The table lists 12 crystals that contain carbon together with their formation energies, as calculated with PBE in GPAW 26.7.0. The mean atomic mass in the table follows from the formula alone, so no calculation was needed for it.

```
crystal      structure  formation energy (eV/atom)  mean atomic mass (u)
LuZnTlC2         P-4m2                      0.7692                 93.75
GeSn5C4            I-4                      0.7172                 71.42
Si4Sn5C3            Cm                      0.5064                 61.83
Si7PbC8           P3m1                      0.0827                 31.24
HfWC2             P3m1                     -0.0117                 96.59
WC           NiAs type                     -0.0189                 97.93
Si2GeC3          I-4m2                     -0.0270                 27.47
B13C2             R-3m                     -0.0883                 10.97
NbWC              P3m1                     -0.3540                 96.25
Zr3Mo3Si2C4      P-3m1                     -0.5073                 55.48
Ti2InCN2            Cm                     -0.5840                 41.76
Ta3AlC2       P6_3/mmc                     -0.6216                 98.98
```

Knowing the formation energy of a crystal in this table tells us little about its mean atomic mass. Of the crystals in the table, LuZnTlC2 has the highest formation energy, at 0.7692 eV/atom, and Ta3AlC2 the lowest, at -0.6216 eV/atom.